## Computed band gap and mean nearest-neighbour distance for crystals that contain chlorine

For 8 crystals that contain chlorine, I calculated the band gap and mean nearest-neighbour distance with PBEsol as implemented in VASP. The results are collected in the following table.

```json
[
  {"crystal": "BiClF2", "structure": "P4/mmm", "band gap (eV)": 1.6, "mean nearest-neighbour distance (Å)": 2.3628},
  {"crystal": "BiClO", "structure": "P4/nmm", "band gap (eV)": 2.5, "mean nearest-neighbour distance (Å)": 2.5578},
  {"crystal": "Li3WCl6", "structure": "Fm-3m", "band gap (eV)": 0.0, "mean nearest-neighbour distance (Å)": 2.5766},
  {"crystal": "ZnCdAsCl", "structure": "P-6m2", "band gap (eV)": 0.0, "mean nearest-neighbour distance (Å)": 2.6327},
  {"crystal": "Cs2YCuCl6", "structure": "Fm-3m", "band gap (eV)": 2.6, "mean nearest-neighbour distance (Å)": 2.7452},
  {"crystal": "RbKNaInCl6", "structure": "F-43m", "band gap (eV)": 3.1, "mean nearest-neighbour distance (Å)": 2.7533},
  {"crystal": "CaBrCl", "structure": "P2_12_12", "band gap (eV)": 4.7, "mean nearest-neighbour distance (Å)": 2.7562},
  {"crystal": "Na2ICl", "structure": "P4/mmm", "band gap (eV)": 4.0, "mean nearest-neighbour distance (Å)": 3.0242}
]
```

The smallest mean nearest-neighbour distance in this set is that of BiClF2 (2.3628 Å), and the largest is that of Na2ICl (3.0242 Å). In general, the band gap is larger where the mean nearest-neighbour distance is larger, though not in every case. The tendency does not hold for ZnCdAsCl and BiClO. The mean nearest-neighbour distance of ZnCdAsCl is larger (2.6327 Å, against 2.5578 Å for BiClO). Its band gap is smaller (0.0 eV, against 2.5 eV). A similar mean nearest-neighbour distance does not imply a similar band gap, as BiClO and Li3WCl6 show: their mean nearest-neighbour distances are 2.5578 Å and 2.5766 Å, their band gaps 2.5 eV and 0.0 eV.